This data set contains 11 crystals of space group P4/mmm. For each, CP2K 2026.2 with PBE+D3 provides the calculated minimum direct gap and shear modulus.

| crystal | minimum direct gap (eV) | shear modulus (GPa) |
|---|---|---|
| Li4PbSe2I2 | 0.76 | 11.3 |
| BaLi4Se2I2 | 1.40 | 10.0 |
| GaAlN2 | 2.09 | 183.8 |
| SrLi4Se2I2 | 2.24 | 11.4 |
| CaLi4Se2I2 | 2.47 | 11.9 |
| K2IBr | 3.26 | 6.5 |
| Rb2IBr | 3.26 | 6.9 |
| LiAgBrCl | 3.33 | 13.5 |
| K4HI3 | 3.45 | 5.8 |
| Cs2IBr | 3.58 | 6.9 |
| K4HF3 | 4.15 | 14.1 |

The shear modulus ranges from 5.8 GPa for K4HI3 to 183.8 GPa for GaAlN2. We see no clear link between the shear modulus and the minimum direct gap across this table. The 8 crystals that contain iodine have a mean shear modulus of 8.8 GPa. The others average 70.5 GPa.